Calculations with PET-MAD-S 1.6 in UPET 0.3.1 supplied the minimum optical phonon frequency and formation energy for the 6 crystals of two elements listed here.

```json
[
  {"crystal": "TaW (Cmmm)", "min. optical phonon at Γ (cm⁻¹)": 123.3, "formation energy (eV/atom)": -0.0600},
  {"crystal": "Au2I3 (R-3c)", "min. optical phonon at Γ (cm⁻¹)": -62.9, "formation energy (eV/atom)": -0.0532},
  {"crystal": "CuRu (WC type)", "min. optical phonon at Γ (cm⁻¹)": 118.3, "formation energy (eV/atom)": 0.2893},
  {"crystal": "Al3Ir (Cu3Au type)", "min. optical phonon at Γ (cm⁻¹)": 131.1, "formation energy (eV/atom)": -0.5487},
  {"crystal": "NaPb (P4/mmm)", "min. optical phonon at Γ (cm⁻¹)": 120.4, "formation energy (eV/atom)": -0.2261},
  {"crystal": "Al3Hg (P-6m2)", "min. optical phonon at Γ (cm⁻¹)": 24.1, "formation energy (eV/atom)": 0.1579}
]
```

Broadly speaking, formation energy and minimum optical phonon frequency move in opposite directions in this table. One departure from the rule concerns CuRu and Au2I3. Although CuRu has the higher formation energy (0.2893 eV/atom, compared with −0.0532 eV/atom), its minimum optical phonon frequency of 118.3 cm⁻¹ is higher than the −62.9 cm⁻¹ of Au2I3. The highest minimum optical phonon frequency in the table belongs to Al3Ir (131.1 cm⁻¹), the lowest to Au2I3 (−62.9 cm⁻¹). The phonon frequencies in the table follow the usual convention, in which an imaginary frequency is written as a negative number. Any such value signals that the structure cannot remain stable in this form.